The following table contains calculated values: the band gaps of 11 crystals of space group C2, obtained with PBE in VASP. The mean atomic mass follows from the formula and is therefore not a calculated result. Measured band gaps are usually larger than those calculated with PBE.

| crystal | mean atomic mass (u) | band gap (eV) |
|---|---|---|
| Ti2Ta3NbC6 | 66.96 | 0.0 |
| AlGa3Bi2Sb2 | 112.20 | 0.0 |
| Ga2In2As3P | 78.10 | 0.0 |
| TaNbBi2 | 172.95 | 0.0 |
| TiTaSi2Ge2 | 71.71 | 0.0 |
| Al5Sb2AsP2 | 51.53 | 1.3 |
| Ge3SeS5 | 50.80 | 2.0 |
| BaZn3Pb2O6 | 70.32 | 2.3 |
| ScAlN2O8 | 19.00 | 3.9 |
| Li4Al3GaO8 | 19.15 | 4.2 |
| NaYC2O6 | 23.19 | 4.7 |

TiTaSi2Ge2 and BaZn3Pb2O6 have nearly the same mean atomic mass (71.71 u and 70.32 u) but clearly different band gaps: 0.0 eV and 2.3 eV. On the whole, the crystals with the higher mean atomic mass are those with the smaller band gap. Compare BaZn3Pb2O6 with Al5Sb2AsP2. The mean atomic mass is higher for BaZn3Pb2O6 (70.32 u, against 51.53 u), while the band gap of BaZn3Pb2O6 is larger (2.3 eV, against 1.3 eV). Separating the 4 crystals that contain oxygen from the others gives mean band gaps of 3.8 eV and 0.5 eV, respectively.